The minimum direct gaps of 8 crystals of space group R3m that contain oxygen were calculated with HSE06@PBE in GPAW and are gathered in the table that follows. All structures were first relaxed with PBE, and the properties were then calculated on those geometries. The mean atomic mass in the table is not a calculated result but follows directly from the chemical formula.

\begin{tabular}{lrr}
\hline
crystal & minimum direct gap (eV) & mean atomic mass (u) \\
\hline
RbClO3 & 6.99 & 33.8 \\
Al2O3 & 5.76 & 20.4 \\
RbBrO3 & 5.67 & 42.7 \\
Ca3SiO5 & 4.85 & 25.4 \\
RbLiTa2O6 & 4.47 & 55.0 \\
PbZrO3 & 4.18 & 69.3 \\
RbIO3 & 3.85 & 52.1 \\
BaSrSO & 3.66 & 68.3 \\
\hline
\end{tabular}

- No crystal here exceeds RbClO3 in minimum direct gap, and none falls below BaSrSO, whose value of 3.66 eV compares with 6.99 eV for RbClO3.
- Crystals with a larger minimum direct gap tend to have a lower mean atomic mass, though the trend is not strict.
- Compare RbClO3 with Al2O3. The former has the larger minimum direct gap, 6.99 eV against 5.76 eV, but its mean atomic mass is higher, 33.8 u against 20.4 u.
- In the sequence RbClO3 6.99 eV, RbBrO3 5.67 eV, RbIO3 3.85 eV, only one element changes, descending its group, and the minimum direct gap goes down each time.
- Although Al2O3 and RbBrO3 are almost equal in minimum direct gap (5.76 eV and 5.67 eV), they differ markedly in mean atomic mass (20.4 u and 42.7 u).